Point defects in crystals that contain nitrogen and their calculated maximum gap near the Fermi level and maximum atomic spin moment

Using CP2K with PBE+D3(BJ), the maximum gap near the Fermi level and maximum atomic spin moment were calculated for 12 point defects in crystals that contain nitrogen, and the results are collected below. All calculations start from geometries previously relaxed with PBEsol.

```
crystal     crystal structure                                     defect  max. gap near the Fermi level (eV)  max. spin moment of an atom (μB)
GaInN2                   P3m1               In vacancy, cell of 35 atoms                                 0.2                              0.82
Si5GeN8                    Pm                  C-doped, cell of 28 atoms                                 2.9                              0.80
BaSi6N8                  Imm2                                    12.5% C                                 1.9                              0.78
Si3N4                  P6_3/m                                    3.12% C                                 2.7                              0.77
Mg3NF3                  Pm-3m           N interstitial, cell of 29 atoms                                 2.1                              0.49
Si2GeN4                    Cc           N interstitial, cell of 29 atoms                                 1.1                              0.46
Al2Ga2InN5                 Cm                                      10% C                                 1.4                              0.42
Al2GaIn3N6                 Cm                  C-doped, cell of 48 atoms                                 0.3                              0.41
Si4SeN4O                   Cm  N vacancy (site 2 of 2), cell of 29 atoms                                 0.9                              0.38
Al2GaN3                  P3m1                 Hg-doped, cell of 24 atoms                                 1.6                              0.32
GaAlN2                 Pmc2_1                 Hg-doped, cell of 32 atoms                                 2.3                              0.28
Ge3N4                   I-43d                N vacancy, cell of 27 atoms                                 0.9                              0.20
```

Comparing maximum atomic spin moment with maximum gap near the Fermi level across the table reveals no clear trend. In terms of maximum gap near the Fermi level, C-doped Si5GeN8 (2.9 eV) and the In vacancy in GaInN2 (0.2 eV) mark the two ends of the range.